### Table of maximum zone-centre phonon frequency without LO shift, volume per atom, Fermi velocity and density of states near the Fermi level for crystals that contain niobium

Here we collect the maximum zone-centre phonon frequency without LO shift, volume per atom, Fermi velocity and density of states near the Fermi level of 15 crystals that contain niobium. The values come from calculations with r2SCAN, run in the unnamed plane-wave code.

| crystal | structure | max. phonon at Γ, no LO shift (cm⁻¹) | volume per atom (Å³) | mean Fermi velocity (×10⁵ m/s) | DOS within 0.2 eV of the Fermi level (states/eV per atom) |
|---|---|---|---|---|---|
| NbAu2 | P6/mmm | 170.3 | 17.211 | 6.59 | 0.287 |
| NbMo3 | P2/m | 260.2 | 16.140 | 7.53 | 0.469 |
| TaNbMo2 | P2/m | 239.5 | 16.672 | 6.13 | 0.654 |
| HfNbC2 | R-3m | 699.4 | 11.814 | 6.72 | 0.303 |
| NbMo | Cmme | 244.6 | 16.718 | 6.44 | 0.639 |
| NbTe | NiAs type | 194.5 | 21.687 | 4.60 | 0.701 |
| NbSe | NiAs type | 232.7 | 17.833 | 4.99 | 0.729 |
| NbWSiC | P3m1 | 632.8 | 13.203 | 3.02 | 0.638 |
| TiNb2Al | P4/mmm | 303.8 | 17.035 | 2.72 | 1.040 |
| TaNbW2 | P4/mmm | 240.2 | 16.795 | 6.72 | 0.684 |
| TiNbB | P3m1 | 578.4 | 14.486 | 2.83 | 0.684 |
| TiNbGe | P3m1 | 275.1 | 17.453 | 3.20 | 0.719 |
| ZrNbN2 | P-6m2 | 643.4 | 11.295 | 4.26 | 0.377 |
| HfNbB2 | R-3m | 626.4 | 13.059 | 6.87 | 0.354 |
| NbMo | CsCl type | 254.6 | 16.680 | 8.67 | 0.563 |

There is an inverse trend between the maximum zone-centre phonon frequency without LO shift and the volume per atom. Crystals with a higher maximum zone-centre phonon frequency without LO shift mostly show a smaller volume per atom. An exception is TiNbGe. Its maximum zone-centre phonon frequency without LO shift of 275.1 cm⁻¹ is higher than the 239.5 cm⁻¹ of TaNbMo2. Its volume per atom of 17.453 Å³ is larger than the 16.672 Å³ of TaNbMo2.